Below, 15 crystals of space group I-42m are listed together with their maximum zone-centre phonon frequency without LO shift and mean nearest-neighbour distance, which were obtained from r2SCAN calculations in the unnamed code.

| crystal | max. phonon at Γ, no LO shift (cm⁻¹) | mean nearest-neighbour distance (Å) |
|---|---|---|
| ZnGa2SnN4 | 673 | 1.9822 |
| ZnGa2SiN4 | 813 | 1.8350 |
| CdAu2GeSe4 | 248 | 2.4925 |
| Zn2GaCuS4 | 354 | 2.3023 |
| Zr2HfTiS8 | 406 | 2.4395 |
| Cs3NbO8 | 908 | 1.9017 |
| MgCd2HgS4 | 345 | 2.4878 |
| Zn2GaCuTe4 | 201 | 2.6034 |
| MgAg2SnS4 | 341 | 2.4583 |
| CdAg2SiTe4 | 346 | 2.6424 |
| ZnGa2GeN4 | 734 | 1.9060 |
| Ga4SbAsP2 | 338 | 2.4314 |
| ScGaCu2S4 | 373 | 2.3141 |
| CdAu2GeTe4 | 208 | 2.6966 |
| CdCu2GeTe4 | 222 | 2.6137 |

Crystals with a higher maximum zone-centre phonon frequency without LO shift tend to have a smaller mean nearest-neighbour distance. One exception is given by CdAg2SiTe4, whose maximum zone-centre phonon frequency without LO shift (346 cm⁻¹) is higher than that of CdAu2GeSe4 (248 cm⁻¹) while its mean nearest-neighbour distance (2.6424 Å) is larger than that of CdAu2GeSe4 (2.4925 Å).